Using HSE06 in the unnamed plane-wave code, we calculated the minimum direct gaps of 7 crystals of space group P-3m1, and the results are listed below. Structure relaxation was done separately, with PBE+D3(BJ), ahead of the calculations reported here. Unlike the other columns, the mean atomic mass comes straight from the formula rather than from the calculations.

| crystal | mean atomic mass (u) | minimum direct gap (eV) |
|---|---|---|
| NiO2 | 30.23 | 2.551 |
| Al2SeS2 | 39.41 | 1.372 |
| TiSnS4 | 49.14 | 1.359 |
| ZrSnS4 | 56.36 | 2.336 |
| MoSeS | 68.99 | 2.089 |
| HfSnS4 | 70.91 | 2.455 |
| WSeS | 98.29 | 2.241 |

In this table, mean atomic mass and minimum direct gap show no clear relation to each other. Consider the series TiSnS4 1.359 eV, ZrSnS4 2.336 eV, HfSnS4 2.455 eV, where one element moves down its group. Each step raises the minimum direct gap. Of all entries, NiO2 has the largest minimum direct gap at 2.551 eV, and TiSnS4 has the smallest minimum direct gap at 1.359 eV.